# Mean nearest-neighbour distance and minimum direct gap of single layers that contain sulfur

Using the unnamed code and rVV10, the mean nearest-neighbour distance and minimum direct gap were calculated for 10 single layers that contain sulfur, as listed in the table below.

```
crystal,mean nearest-neighbour distance (Å),minimum direct gap (eV)
WMoTe3S,2.5976,1.14
SbS2,2.3268,1.55
MoSeS,2.4753,1.50
GeSnSeS,2.5751,1.37
In2SiS3,2.3970,2.26
GaInS2,2.4729,1.75
Ga4Se3S,2.4546,1.84
GeSnBi4S8,2.7763,1.00
ZrS3,2.3675,1.25
ZrSnS4,2.5893,0.75
```

As a rule, the minimum direct gap goes down as the mean nearest-neighbour distance goes up, though not in every case. GaInS2 and ZrS3 go against this: GaInS2 has a mean nearest-neighbour distance of 2.4729 Å and ZrS3 one of 2.3675 Å, but the minimum direct gap is 1.75 eV for GaInS2 and 1.25 eV for ZrS3, so that of GaInS2 is larger. Take GeSnSeS and ZrSnS4: their mean nearest-neighbour distance hardly differs (2.5751 Å versus 2.5893 Å), yet their minimum direct gap is 1.37 eV and 0.75 eV.